Computed density of states near the Fermi level, distance to the site's neighbours and change in volume per atom of point defects in crystals that contain niobium

The following table gives calculated density of states near the Fermi level, distance to the site's neighbours and change in volume per atom for 8 point defects in crystals that contain niobium. The calculations used r2SCAN as implemented in the unnamed code.

```
crystal,crystal structure,defect,DOS within 0.4 eV of the Fermi level (states/eV per atom),mean distance to neighbours (Å),change in volume (%)
Nb2C,CdI2 type,"Bi-doped, cell of 27 atoms",0.4,2.58,1.8
NbN,NiAs type,"Sn-doped, cell of 36 atoms",0.2,2.36,1.5
Ta2NbW5,P2/m,12.5% Hf,0.6,2.83,0.5
TaNb3Al12,P2/m,"Ge-doped, cell of 32 atoms",0.2,2.82,0.0
Nb,bcc,"Pd-doped, cell of 32 atoms",1.3,2.86,-0.7
Ta2Nb4C3,Cm,"W-doped, cell of 27 atoms",0.3,2.15,-0.8
Nb3Te,Pm-3n,12.5% Se,0.5,2.91,-1.0
NbIr3,Cu3Au type,16.7% Co,0.5,2.73,-2.8
```

A higher density of states near the Fermi level tends to go with a larger distance to the site's neighbours, although not in every case. One departure from the trend concerns Bi-doped Nb2C and Ge-doped TaNb3Al12. The density of states near the Fermi level is 0.4 states/eV per atom for Bi-doped Nb2C and 0.2 states/eV per atom for Ge-doped TaNb3Al12, while the distance to the site's neighbours is 2.58 Å and 2.82 Å respectively, so the distance to the site's neighbours of Bi-doped Nb2C is smaller.